## Calculated density and volume per atom for crystals with the zinc-blende structure that contain nitrogen

Listed below are 6 crystals with the zinc-blende structure that contain nitrogen with their density and volume per atom, all calculated in the unnamed plane-wave code with r2SCAN.

```
crystal  density (g/cm³)  volume per atom (Å³)
TaN                12.21                 13.25
AlN                 3.26                 10.43
InN                 6.85                 15.62
GaN                 6.11                 11.37
HfN                10.92                 14.63
BN                  3.50                  5.88
```

Crystals with a higher density tend to have a larger volume per atom, though not in every case. One exception is TaN. It has a higher density than InN, 12.21 g/cm³ against 6.85 g/cm³, but a smaller volume per atom, 13.25 Å³ against 15.62 Å³. Density is the mean atomic mass divided by the volume per atom. With the mass in u and the volume in Å³, multiplying by 1.6605 gives g/cm³. Going down the group in BN 3.50 g/cm³, AlN 3.26 g/cm³, GaN 6.11 g/cm³, InN 6.85 g/cm³, the density does not change in one direction. The highest density is found for TaN and the lowest for AlN, with 12.21 g/cm³ and 3.26 g/cm³.